**Computed density of states near the Fermi level and distance to the site's neighbours for a set of point defects in crystals that contain titanium**

For each of 15 point defects in crystals that contain titanium, the workflow calculated the density of states near the Fermi level and distance to the site's neighbours with PBEsol, using the unnamed plane-wave code. The results are collected in the following table.

| crystal | crystal structure | defect | DOS within 0.4 eV of the Fermi level (states/eV per atom) | mean distance to neighbours (Å) |
|---|---|---|---|---|
| TiS | WC type | Sn-doped, cell of 36 atoms | 0.4 | 2.62 |
| ZrTi2Cr2N5 | R3m | 20% C | 0.4 | 2.18 |
| TiW2CN2 | P-6m2 | Bi-doped, cell of 24 atoms | 0.3 | 2.36 |
| ScTi3N4 | R-3m | 8.33% Nb | 0.4 | 2.15 |
| TiSnSe | P3m1 | 11.1% In | 0.6 | 3.19 |
| Ti2AlC | P6_3/mmc | Hf-doped, cell of 32 atoms | 0.4 | 2.19 |
| Ti2Sn | P6_3/mmc | Nb-doped, cell of 36 atoms | 0.9 | 3.01 |
| Ti3Se4 | P6_3/m | Cl-doped, cell of 28 atoms | 0.6 | 2.53 |
| HfTi3N4 | Cmmm | Zr-doped, cell of 32 atoms | 0.4 | 2.21 |
| Hf2Ti5N7 | C2/m | 7.14% C | 0.4 | 2.13 |
| TiAl | P4/mmm | In-doped, cell of 32 atoms | 0.9 | 2.88 |
| ZrTi4N5 | I4/m | V-doped, cell of 40 atoms | 0.4 | 2.13 |
| TiAlCo2 | Heusler | Sn-doped, cell of 32 atoms | 0.6 | 2.57 |
| Ti5Ga4 | P6_3/mcm | In-doped, cell of 36 atoms | 1.0 | 2.89 |
| Ti8Si7Ge | Pmmm | Al-doped, cell of 32 atoms | 0.6 | 2.74 |

For the 6 entries that contain nitrogen, the distance to the site's neighbours averages 2.19 Å, compared with 2.74 Å for all other entries. For most pairs of crystals in the table, the one whose distance to the site's neighbours is larger also has the higher density of states near the Fermi level. The tendency does not hold for Bi-doped TiW2CN2 and ScTi3N4 with 8.33% Nb. Here the crystal with the larger distance to the site's neighbours is Bi-doped TiW2CN2 (2.36 Å against 2.15 Å), but the density of states near the Fermi level of Bi-doped TiW2CN2 (0.3 states/eV per atom) is lower than that of ScTi3N4 with 8.33% Nb (0.4 states/eV per atom). The tendency is broken by TiSnSe with 11.1% In and In-doped TiAl as well, since TiSnSe with 11.1% In has the larger distance to the site's neighbours (3.19 Å against 2.88 Å) while its density of states near the Fermi level, 0.6 states/eV per atom, is lower than the 0.9 states/eV per atom of In-doped TiAl.